## Entropy at 298 K, elastic constant C33 and minimum optical phonon frequency of crystals that contain oxygen from calculation

The entropy at 298 K, elastic constant C33 and minimum optical phonon frequency in this table belong to 14 crystals that contain oxygen and result from calculations with PET-OMAD-S in UPET 0.3.1.

| crystal | structure | entropy at 298 K (J/(K·mol of atoms)) | C33 (GPa) | min. optical phonon at Γ (cm⁻¹) |
|---|---|---|---|---|
| LaOF | R-3m | 25.28 | 153.3 | 111 |
| SrWO4 | I4_1/a | 24.00 | 100.8 | 65 |
| SrMoO4 | I4_1/a | 23.01 | 100.0 | 90 |
| In2O3 | R-3c | 21.16 | 196.5 | 121 |
| CaMoO4 | I4_1/a | 20.82 | 124.1 | 104 |
| SnO2 | I4_1/amd | 19.75 | 195.1 | 142 |
| CaTiO3 | R-3 | 18.03 | 197.9 | 179 |
| LiNbO3 | R3c | 17.77 | 226.4 | 156 |
| MgSnO3 | R-3 | 16.94 | 215.4 | 148 |
| MgO | P4_2/mnm | 15.47 | 201.8 | 98 |
| SiO2 | I-42d | 14.46 | 77.9 | 130 |
| ScAlO3 | R3c | 14.00 | 240.1 | 236 |
| LiAlO2 | R-3m | 12.10 | 237.4 | 242 |
| BeO | P4_2/mnm | 7.59 | 429.9 | 163 |

Of all entries, BeO shows the highest elastic constant C33 (429.9 GPa) and SiO2 the lowest (77.9 GPa). You can see a tendency for the minimum optical phonon frequency to be higher where the elastic constant C33 is higher. MgO does not fit this tendency: its elastic constant C33 is higher than that of SiO2 (201.8 GPa against 77.9 GPa), yet its minimum optical phonon frequency is lower, 98 cm⁻¹ against 130 cm⁻¹. The trend also fails for LiNbO3 and CaTiO3. Here LiNbO3 reaches a higher elastic constant C33 than CaTiO3 does (226.4 GPa and 197.9 GPa), while the minimum optical phonon frequency of LiNbO3 is lower than that of CaTiO3 (156 cm⁻¹ and 179 cm⁻¹). CaTiO3 and MgO have nearly the same elastic constant C33 (197.9 GPa and 201.8 GPa) but clearly different minimum optical phonon frequencies: 179 cm⁻¹ and 98 cm⁻¹.